We start with 11 crystals that contain aluminium. Their volume per atom and density were calculated with PBE in VASP 6.6.1, and the table shows the results. Do not mistake the mean atomic mass for a computed property, because it comes straight from the formula of each crystal.

| crystal | structure | mean atomic mass (u) | volume per atom (Å³) | density (g/cm³) |
|---|---|---|---|---|
| AlGa2In2Sb5 | R3m | 100 | 32.65 | 5.111 |
| Zr2Ti2Al3Ga | P2/m | 54 | 17.75 | 5.014 |
| Al6CuPt | P4/mmm | 53 | 15.18 | 5.751 |
| Al5GaAs5P | P3m1 | 51 | 18.43 | 4.582 |
| AlIn2AsN4 | I-42m | 48 | 14.46 | 5.563 |
| Al2Ga2AsP3 | Cm | 45 | 21.52 | 3.485 |
| Al5Mo | P6_322 | 38 | 15.47 | 4.129 |
| Al5Cu | P2/m | 33 | 15.63 | 3.513 |
| ScAl2Ga2N5 | P-1 | 31 | 9.63 | 5.316 |
| AlGa2P3O12 | C2 | 25 | 13.63 | 3.055 |
| AlGaInH9 | P3m1 | 18 | 11.65 | 2.620 |

If you sort the table by mean atomic mass, you will find that a higher mean atomic mass generally means a larger volume per atom. Al6CuPt and Al2Ga2AsP3 are an example that does not fit. Although the mean atomic mass of Al6CuPt is higher (53 u, versus 45 u for Al2Ga2AsP3), its volume per atom is smaller (15.18 Å³, versus 21.52 Å³). Comparing AlIn2AsN4 with Al5Cu gives another counterexample. The mean atomic mass of AlIn2AsN4, at 48 u, is higher than the 33 u of Al5Cu, whereas its volume per atom, at 14.46 Å³, is smaller than the 15.63 Å³ found for Al5Cu. The volume per atom ranges from 9.63 Å³ for ScAl2Ga2N5 up to 32.65 Å³ for AlGa2In2Sb5.

PBE usually gives volumes slightly larger than measured, and so densities that are slightly too low.